Calculated density and volume per atom for crystals that contain tellurium

We calculated density and volume per atom for 13 crystals that contain tellurium. The method was PBEsol and the program was GPAW 26.7.0. The results are collected in the table below. The mean atomic mass is not a calculated result. It follows directly from the formula of each crystal.

| crystal | structure | mean atomic mass (u) | density (g/cm³) | volume per atom (Å³) |
|---|---|---|---|---|
| NaAlTeS | Pmm2 | 52.41 | 3.1 | 27.954 |
| AlGa3Te2S4 | Cm | 61.96 | 4.1 | 25.288 |
| Cs2Te | P6_3/mmc | 131.14 | 4.7 | 46.033 |
| Mg3ZnCd4Te8 | I-4m2 | 100.55 | 5.1 | 32.837 |
| BaTeS2 | P-42_1m | 82.26 | 5.3 | 25.680 |
| AlInTe2 | Pnma | 99.25 | 5.5 | 30.058 |
| Re2MoTeO12 | P4mm | 49.25 | 5.6 | 14.527 |
| Sc2GeTe4 | Cmme | 96.13 | 5.7 | 27.788 |
| NbAg3Te2S2 | Cmm2 | 91.98 | 5.8 | 26.170 |
| InCuTe2 | I-42d | 108.39 | 6.1 | 29.440 |
| Ge2SnTe3 | I4/mmm | 107.80 | 6.5 | 27.516 |
| HgTe | P6_3/mmc | 164.09 | 8.1 | 33.472 |
| CoCuTe4 | P2_1/c | 105.48 | 8.2 | 21.331 |

- Most crystals with a larger volume per atom also have a higher mean atomic mass. This is a tendency, not a strict rule.
- Not every pair fits. Compare NaAlTeS (volume per atom 27.954 Å³, mean atomic mass 52.41 u) with CoCuTe4 (volume per atom 21.331 Å³, mean atomic mass 105.48 u). The volume per atom is larger for NaAlTeS, and yet the mean atomic mass is lower.
- The largest volume per atom in this set belongs to Cs2Te, and the smallest volume per atom belongs to Re2MoTeO12. Their values are 46.033 Å³ and 14.527 Å³.
- Mg3ZnCd4Te8 and HgTe have nearly the same volume per atom, 32.837 Å³ and 33.472 Å³. Their values of mean atomic mass, however, differ clearly: 100.55 u against 164.09 u.

These results come from calculations alone. They do not show that all of the crystals can be made, and some have only ever existed on paper.